Results for crystals with the cubic perovskite structure: density of states near the Fermi level, band gap and lattice parameter a

Using Quantum ESPRESSO at the PBE level, the density of states near the Fermi level, band gap and lattice parameter a were computed for 12 crystals with the cubic perovskite structure, and the table below reports them.

```
crystal  DOS within 0.2 eV of the Fermi level (states/eV per atom)  band gap (eV)   a (Å)
LaMnO3                                                         0.2            0.0  3.9025
MgNbO3                                                         0.3            0.0  3.9925
GaFeO3                                                         0.4            0.0  3.7326
LaTiO3                                                         0.4            0.0  3.9559
LaFeO3                                                         0.5            0.0  3.8753
AlGaO3                                                         0.5            0.0  3.6800
InFeO3                                                         0.5            0.0  3.7930
YFeO3                                                          0.5            0.0  3.7712
RuPbO3                                                         0.5            0.0  3.9844
ScInO3                                                         0.5            0.0  4.0547
SrCoO3                                                         0.7            0.0  3.8302
LaFeS3                                                         0.7            0.0  4.5884
```

The largest lattice parameter a in this set belongs to LaFeS3 (4.5884 Å), and the smallest lattice parameter a belongs to AlGaO3 (3.6800 Å). No clear connection between the lattice parameter a and the density of states near the Fermi level can be seen in these results.